# Films with (111) faces compared by maximum atomic spin moment, surface energy, work function and density of states near the Fermi level

For 8 films with (111) faces, the table gives the maximum atomic spin moment, surface energy, work function and density of states near the Fermi level that PBEsol calculations in VASP yield.

```
crystal        crystal structure    film  max. spin moment of an atom (μB)  surface energy (J/m²)  work function (eV)  DOS within 0.2 eV of the Fermi level (states/eV per atom)
GdPt3(111)            Cu3Au type   4.7 Å                             6.774                    1.6               3.998                                                        1.1
Fe3Ge(111)            Cu3Au type   8.3 Å                             2.295                    1.9               4.774                                                        0.7
CoCu2(111)              fluorite  15.6 Å                             1.579                    1.2               4.924                                                        1.7
TiCo3(111)            Cu3Au type  10.2 Å                             1.266                    2.6               4.936                                                        1.2
Rb2OsBr6(111)              Fm-3m  11.9 Å                             1.403                    0.1               5.048                                                        0.6
K2MoCl6(111)               Fm-3m  11.2 Å                             1.607                    0.1               5.127                                                        0.6
CuRu3(111)            Cu3Au type   4.3 Å                             0.306                    2.0               5.240                                                        1.4
Fe(111)                      fcc   3.9 Å                             0.444                    2.9               5.248                                                        1.7
```

As a rule, the surface energy is higher where the density of states near the Fermi level is higher. CoCu2(111) runs against this tendency: its density of states near the Fermi level is higher than that of TiCo3(111) (1.7 states/eV per atom against 1.2 states/eV per atom), yet its surface energy is lower (1.2 J/m² against 2.6 J/m²).